Using PBEsol in GPAW 26.7.0, we computed the density, mean nearest-neighbour distance and minimum direct gap of 9 crystals of space group Cmmm. The table summarizes what came out.

```json
[
  {"crystal": "TaBiO4", "density (g/cm³)": 8.910, "mean nearest-neighbour distance (Å)": 2.041, "minimum direct gap (eV)": 1.65},
  {"crystal": "W2TeO9", "density (g/cm³)": 6.001, "mean nearest-neighbour distance (Å)": 1.899, "minimum direct gap (eV)": 1.35},
  {"crystal": "Na3BiO4", "density (g/cm³)": 5.441, "mean nearest-neighbour distance (Å)": 2.218, "minimum direct gap (eV)": 0.99},
  {"crystal": "Mg3PbSe2S2", "density (g/cm³)": 4.932, "mean nearest-neighbour distance (Å)": 2.682, "minimum direct gap (eV)": 2.00},
  {"crystal": "BaCa2Ti3O9", "density (g/cm³)": 4.736, "mean nearest-neighbour distance (Å)": 2.086, "minimum direct gap (eV)": 2.06},
  {"crystal": "Cs6BrCl5", "density (g/cm³)": 4.242, "mean nearest-neighbour distance (Å)": 3.532, "minimum direct gap (eV)": 4.82},
  {"crystal": "CaZnF4", "density (g/cm³)": 3.704, "mean nearest-neighbour distance (Å)": 2.064, "minimum direct gap (eV)": 4.93},
  {"crystal": "Rb6BrCl5", "density (g/cm³)": 3.547, "mean nearest-neighbour distance (Å)": 3.373, "minimum direct gap (eV)": 4.42},
  {"crystal": "K6BrCl5", "density (g/cm³)": 2.563, "mean nearest-neighbour distance (Å)": 3.232, "minimum direct gap (eV)": 4.42}
]
```

In most rows, a larger minimum direct gap is paired with a lower density. Treat this as a tendency, not a rule. When TaBiO4 and Na3BiO4 are compared, the tendency is reversed: TaBiO4 has the larger minimum direct gap, 1.65 eV against 0.99 eV, yet its density is higher, 8.910 g/cm³ against 5.441 g/cm³.